Table of formation energy, mean nearest-neighbour distance and effective hole mass for 7 crystals of space group P4/mmm. The calculations were done in VASP 6.6.1 with PBE. The mean atomic mass doesn't depend on the calculations at all. It follows from the formula.

```
crystal,mean atomic mass (u),formation energy (eV/atom),mean nearest-neighbour distance (Å),hole mass (mₑ)
Sr2HfTiO6,49.76,-3.253,2.153,1.374
NbGaSn2O6,49.60,-1.767,2.121,0.379
SrTi2PbO6,48.65,-2.732,2.136,0.510
Ca6SbPCl6,43.28,-1.956,2.866,0.403
YAlN2,35.98,-1.019,2.295,0.176
Ca2TiSnO6,34.27,-2.576,2.116,1.387
LaScAl2O6,33.38,-3.078,2.001,0.770
```

Of all crystals in the table, YAlN2 has the highest formation energy (-1.019 eV/atom) and Sr2HfTiO6 the lowest formation energy (-3.253 eV/atom). On the whole, crystals with a larger effective hole mass have a lower formation energy, though not every pair follows this. Compare Ca2TiSnO6 with LaScAl2O6: effective hole mass is 1.387 mₑ and 0.770 mₑ, formation energy is -2.576 eV/atom and -3.078 eV/atom. So Ca2TiSnO6 has the larger effective hole mass but the higher formation energy. The 3 crystals that contain titanium have a mean formation energy of -2.854 eV/atom. For the others the mean is -1.955 eV/atom.